Calculated change in volume per atom and distance to the site's neighbours of point defects in crystals that contain arsenic

Below you will find 19 point defects in crystals that contain arsenic, each with its change in volume per atom and distance to the site's neighbours. These numbers were calculated, not measured: the method is PBE, and the program is VASP.

```
crystal     crystal structure                      defect  change in volume (%)  mean distance to neighbours (Å)
In2SbAs                 P-4m2  Sn-doped, cell of 32 atoms                 0.695                             2.80
CoAgAs4                  R-3m                      25% Ge                -0.916                             2.78
ScAlAs2                  R-3m                     7.14% S                -0.387                             2.74
AlGaIn2As4               Pmm2  Sn-doped, cell of 32 atoms                 2.410                             2.70
ZnAs                     Pbca                    12.5% Ga                 1.972                             2.68
InAs              zinc blende  Cd-doped, cell of 32 atoms                -0.220                             2.67
NaFeAs                 P4/nmm   W-doped, cell of 24 atoms                -1.302                             2.63
In4As3P                    Cm                    8.33% Si                -0.224                             2.61
Ga4As3P                 P-43m  Ge-doped, cell of 32 atoms                 1.145                             2.51
Ga2In2AsP3                R3m                    8.33% Ge                 0.598                             2.51
Cu3AsSe4                I-42m                    8.33% Zn                 1.211                             2.50
AlGa4As4P                 R3m   S-doped, cell of 30 atoms                 0.702                             2.50
AlAs              zinc blende                     3.7% Zn                -0.008                             2.48
AlGa4As2P3               Imm2                      25% Ge                 1.913                             2.47
Al7GaAs4P4               Pmm2                    12.5% Ge                 0.295                             2.46
Al3Sb2As                 P3m1  Si-doped, cell of 36 atoms                -1.699                             2.45
Ga3In3AsP5                 Cm                    11.1% Zn                -1.596                             2.44
ZnGeAsP                   R3m  Al-doped, cell of 28 atoms                 0.523                             2.43
Al2BAs3                  P3m1  Se-doped, cell of 24 atoms                -0.198                             2.18
```

The largest change in volume per atom belongs to Sn-doped AlGaIn2As4 (2.410 %), and the smallest to Si-doped Al3Sb2As (-1.699 %). In this table, the distance to the site's neighbours and the change in volume per atom are not related in any clear way. For AlGa4As2P3 with 25% Ge, the distance to the site's neighbours is 2.47 Å and the change in volume per atom is 1.913 %. For Si-doped Al3Sb2As, the distance to the site's neighbours is close at 2.45 Å, but the change in volume per atom is clearly different at -1.699 %.